## Calculated surface energy and electron affinity for films that contain titanium

Each of the 6 films that contain titanium in this table has its surface energy and electron affinity given, calculated with LDA in CP2K.

```
crystal        crystal structure    film  surface energy (J/m²)  electron affinity (eV)
TiSnS4(110)                 Imma   5.0 Å                   0.48                   5.427
TiSnO4(010)                 Cmmm   6.7 Å                   0.82                   5.375
TiSiO4(100)                 Cmmm  15.6 Å                   1.15                   6.982
KLaTi2O6(100)              I-42m   8.2 Å                   1.28                   4.167
ZrTiO4(001)                 P2/c  10.3 Å                   1.30                   4.114
TiO2(110)               I4_1/amd   4.0 Å                   1.88                   4.420
```

Crystals with a larger electron affinity mostly have a lower surface energy. TiSnS4(110) and TiSiO4(100) are one counterexample. The electron affinity of TiSiO4(100) (6.982 eV) is larger than that of TiSnS4(110) (5.427 eV), but the surface energy of TiSiO4(100) (1.15 J/m²) is higher than that of TiSnS4(110) (0.48 J/m²).